### The mean nearest-neighbour distance and formation energy of crystals that contain selenium

The mean nearest-neighbour distance and formation energy of 11 crystals that contain selenium are shown below. They were computed with SIESTA 5.4.2 at the LDA level.

```
crystal       structure  mean nearest-neighbour distance (Å)  formation energy (eV/atom)
PbSe               Cmcm                                2.839                       -0.54
Ge5TeSe4           C2/m                                2.782                       -0.24
Zr2Pb2Te3Se3       Amm2                                2.773                       -0.68
ZrHfTe2Se2           Pm                                2.712                       -1.14
Sn4TeSeS6            Pm                                2.624                       -0.50
HfTaSe4            C2/m                                2.599                       -1.06
Mg5TeSe4          I-4m2                                2.585                       -1.17
Cd6Se5S            P3m1                                2.565                       -0.51
ReSnSe2S2          P3m1                                2.534                       -0.23
Ti3SiSe8           C2/m                                2.487                       -0.84
Al4TeSe2S          P3m1                                2.468                       -0.65
```

Of the crystals in the table, ReSnSe2S2 has the highest formation energy, at -0.23 eV/atom. Mg5TeSe4 has the lowest, at -1.17 eV/atom. Knowing the mean nearest-neighbour distance of a crystal in this table says little about its formation energy. The 4 crystals that contain sulfur have a mean formation energy of -0.47 eV/atom. The others have a mean of -0.81 eV/atom.